The volume per atom, density, formation energy and effective electron mass shown here for 11 crystals of three elements were obtained by calculation, with AM05 as the method and SIESTA as the program.

| crystal | structure | volume per atom (Å³) | density (g/cm³) | formation energy (eV/atom) | electron mass (mₑ) |
|---|---|---|---|---|---|
| Zn2HgS3 | P3m1 | 21.82 | 5.4 | -0.49 | 0.11 |
| Al3Sb2As | I-4m2 | 27.39 | 4.0 | -0.17 | 0.12 |
| MnHgS2 | Cm | 22.82 | 5.8 | -0.33 | 0.18 |
| CuAg3Br4 | P-43m | 28.12 | 5.2 | -0.30 | 0.20 |
| ScInN2 | P3m1 | 14.94 | 5.2 | -0.96 | 0.21 |
| Mg2SeS | P-4m2 | 24.95 | 2.7 | -1.31 | 0.23 |
| CdSiO3 | R32 | 10.32 | 6.1 | -1.82 | 0.25 |
| YAlN2 | R-3m | 11.36 | 5.3 | -1.50 | 0.30 |
| Y3CF5 | P-62m | 14.29 | 4.8 | -2.99 | 0.47 |
| TiNiGe | half-Heusler | 14.51 | 6.8 | -0.69 | 0.92 |
| Li2CN2 | I4/mmm | 12.36 | 1.4 | -0.67 | 0.93 |

The formation energy spans from -2.99 eV/atom for Y3CF5 up to -0.17 eV/atom for Al3Sb2As. On the whole, crystals with a larger volume per atom also have a higher formation energy, though the pattern is not without exceptions.

One exception is Mg2SeS compared with Li2CN2. Although the volume per atom of Mg2SeS is larger, at 24.95 Å³ against 12.36 Å³, its formation energy of -1.31 eV/atom is lower than the -0.67 eV/atom of Li2CN2. Y3CF5 and TiNiGe have nearly the same volume per atom, 14.29 Å³ and 14.51 Å³, yet their formation energies differ clearly: -2.99 eV/atom against -0.69 eV/atom.